# Crystals of two elements: mean nearest-neighbour distance, density and refractive index

Below are mean nearest-neighbour distance, density and refractive index of 9 crystals of two elements. None of the values is measured. They were computed in Quantum ESPRESSO 7.5 with PBE+D3.

\begin{tabular}{lrrrr}
\hline
crystal & structure & mean nearest-neighbour distance (Å) & density (g/cm³) & long-wavelength refractive index \\
\hline
Al2O3 & R-3c & 1.87 & 3.899 & 1.8 \\
LiF & rock salt & 2.00 & 2.705 & 1.4 \\
LiCl & wurtzite & 2.35 & 1.762 & 1.6 \\
AlAs & zinc blende & 2.46 & 3.671 & 3.1 \\
LiCl & rock salt & 2.54 & 2.143 & 1.7 \\
MgBr2 & CdI2 type & 2.69 & 3.776 & 1.8 \\
NaCl & rock salt & 2.83 & 2.142 & 1.6 \\
SrSe & rock salt & 3.12 & 4.549 & 2.3 \\
SrTe & rock salt & 3.33 & 4.845 & 2.5 \\
\hline
\end{tabular}

The refractive index spans from 1.4 for LiF to 3.1 for AlAs. The trend is positive. A higher density usually comes with a higher refractive index.

Al2O3 goes against this trend. Its density is higher than that of AlAs, 3.899 g/cm³ against 3.671 g/cm³. Yet its refractive index is lower, 1.8 against 3.1. Of the crystals listed, 3 contain lithium. On average, their refractive index is 1.6. For the others it is 2.2.